For 10 crystals that contain calcium, volume per atom, density and Fermi velocity were calculated with PBE+D3 using CP2K 2026.2 and are tabulated below. Unlike the other columns, the mean atomic mass is taken from the formula.

```
crystal               mean atomic mass (u)  volume per atom (Å³)  density (g/cm³)  mean Fermi velocity (×10⁵ m/s)
CaN2 (I4/mmm)                        22.70                  12.8             2.94                            5.36
Ca2N (R-3m)                          31.39                  23.8             2.19                            4.56
Ca2O (R-3m)                          32.05                  21.5             2.48                            2.45
CaSi (Cmcm)                          34.08                  23.1             2.45                            4.01
Ca2P (R-3m)                          37.04                  33.9             1.82                            2.93
CaSiGe (R3m)                         46.93                  22.9             3.40                            4.28
Ca2As (antifluorite)                 51.69                  27.9             3.07                            5.26
CaGa2 (P6/mmm)                       59.84                  22.2             4.47                            6.92
CaCd (CsCl type)                     76.24                  27.5             4.60                            7.15
CaHg (CsCl type)                    120.33                  26.3             7.60                            7.93
```

The Fermi velocity ranges from 2.45 ×10⁵ m/s for Ca2O to 7.93 ×10⁵ m/s for CaHg. Where the density is higher, the Fermi velocity is mostly higher as well.

The trend does not hold for Ca2O and Ca2N. Ca2O has the higher density, 2.48 g/cm³ against 2.19 g/cm³, but its Fermi velocity is lower, 2.45 ×10⁵ m/s against 4.56 ×10⁵ m/s. Likewise, CaSiGe has a higher density than CaN2 (3.40 g/cm³ against 2.94 g/cm³), and its Fermi velocity (4.28 ×10⁵ m/s) is nonetheless lower than that of CaN2 (5.36 ×10⁵ m/s).